# Overview of the calculated density and mean nearest-neighbour distance of crystals that contain indium

The table collects the calculated density and mean nearest-neighbour distance of 14 crystals that contain indium, obtained with MACE-MPA-0 as implemented in MACE. Unlike the other quantities, the mean atomic mass was not calculated but derived from the formula.

| crystal | structure | density (g/cm³) | mean nearest-neighbour distance (Å) | mean atomic mass (u) |
|---|---|---|---|---|
| KIn2PC | P4mm | 3.84 | 2.5374 | 62.3 |
| KInO2 | R-3m | 4.41 | 2.2897 | 46.5 |
| In2AsBr3 | P4/mmm | 4.97 | 2.8049 | 90.7 |
| AlIn2SbAs2 | P3m1 | 4.98 | 2.6098 | 88.0 |
| Li6In5Cd | P3m1 | 5.08 | 2.9156 | 60.7 |
| Ti4AlInC2 | P-6m2 | 5.10 | 2.3257 | 44.7 |
| ScAl2Ga4InN8 | I-4m2 | 5.13 | 1.9568 | 37.8 |
| AlIn2BSb4 | Cm | 5.24 | 2.5434 | 94.3 |
| YSc3AlInN6 | Pmm2 | 5.26 | 2.2319 | 37.5 |
| SrIn2As2 | P6_3/mmc | 5.28 | 2.8373 | 93.4 |
| GdSc4In3O12 | P3m1 | 5.92 | 2.1715 | 43.7 |
| GaInBi2O6 | P-3m1 | 7.58 | 2.2443 | 69.8 |
| In2Cu3Ag | Amm2 | 8.89 | 2.7126 | 88.0 |
| In2Cd3Pt3 | Pmm2 | 12.67 | 2.8443 | 144.0 |

- Crystals with a higher mean atomic mass tend to have a larger mean nearest-neighbour distance as well.
- Counter to the trend, AlIn2BSb4 shows a mean nearest-neighbour distance of 2.5434 Å, which is smaller than the 2.9156 Å found for Li6In5Cd, even though AlIn2BSb4 has the higher mean atomic mass (94.3 u against 60.7 u).
- The largest mean nearest-neighbour distance in the table is found for Li6In5Cd (2.9156 Å), and the smallest mean nearest-neighbour distance for ScAl2Ga4InN8 (1.9568 Å).